### Band gaps of crystals that contain molybdenum

We calculated the band gaps for 8 crystals that contain molybdenum, using AM05 in Quantum ESPRESSO, and collected the results in the table that follows. The starting point is a set of structures relaxed with PBE+D3(BJ), a different method from the one behind these results. Keep in mind that the mean atomic mass is fixed by the formula and isn't calculated. With AM05, the calculated band gaps are usually smaller than the measured values.

\begin{tabular}{lrr}
\hline
crystal & band gap (eV) & mean atomic mass (u) \\
\hline
MoGeN2F4 (Amm2) & 2.65 & 34 \\
MoSiN2F4 (Amm2) & 2.43 & 29 \\
TiMoN2F4 (Amm2) & 1.72 & 31 \\
W3MoS8 (P-6m2) & 0.81 & 75 \\
MoSeS (P6\_3mc) & 0.66 & 69 \\
Mo4TeSe4S3 (Pm) & 0.50 & 77 \\
TaMoSe2S2 (P3m1) & 0.00 & 83 \\
Ta2WMoSe8 (Pmm2) & 0.00 & 106 \\
\hline
\end{tabular}

The 3 crystals that contain fluorine have a mean band gap of 2.27 eV, while the others average 0.39 eV. If you sort by band gap, the mean atomic masses tend to drop as you go, so a larger band gap mostly goes with a lower mean atomic mass. Compare MoGeN2F4 with MoSiN2F4. The band gap is larger for MoGeN2F4 (2.65 eV against 2.43 eV), but the mean atomic mass of MoGeN2F4 is higher (34 u against 29 u).